Crystals of four elements: formation energy and mean nearest-neighbour distance

For 8 crystals of four elements, the formation energy and mean nearest-neighbour distance were calculated with MACE-MPA-0 in MACE 0.3.16, and the results are collected in the table. The column for mean atomic mass is derived from the formula rather than from the calculations.

| crystal | structure | formation energy (eV/atom) | mean nearest-neighbour distance (Å) | mean atomic mass (u) |
|---|---|---|---|---|
| Cs8BrN2Cl | F-43m | −0.28 | 2.8264 | 100.55 |
| Cd4HgTe3S2 | Cm | −0.45 | 2.6696 | 109.71 |
| Ti4Pt4Si3Ge | P-43m | −0.93 | 2.5529 | 94.06 |
| AlGaAsP | Cm | −0.47 | 2.4141 | 50.65 |
| TaNbCS | Imm2 | −0.54 | 2.3245 | 79.48 |
| AlGaBP3 | C222_1 | −0.31 | 2.1418 | 33.41 |
| La3Al2GaO9 | P-3m1 | −3.23 | 2.0659 | 45.63 |
| Sc2AlRuO6 | P4/mmm | −2.25 | 1.9845 | 31.40 |

Among these crystals, the mean nearest-neighbour distance is largest for Cs8BrN2Cl and smallest for Sc2AlRuO6, at 2.8264 Å and 1.9845 Å respectively. On the whole, the mean atomic mass and the mean nearest-neighbour distance rise together: where the mean atomic mass is higher, the mean nearest-neighbour distance is mostly larger too. Cd4HgTe3S2 and Cs8BrN2Cl go against this tendency. The mean atomic mass of Cd4HgTe3S2 is higher (109.71 u against 100.55 u), while its mean nearest-neighbour distance is smaller: 2.6696 Å against 2.8264 Å.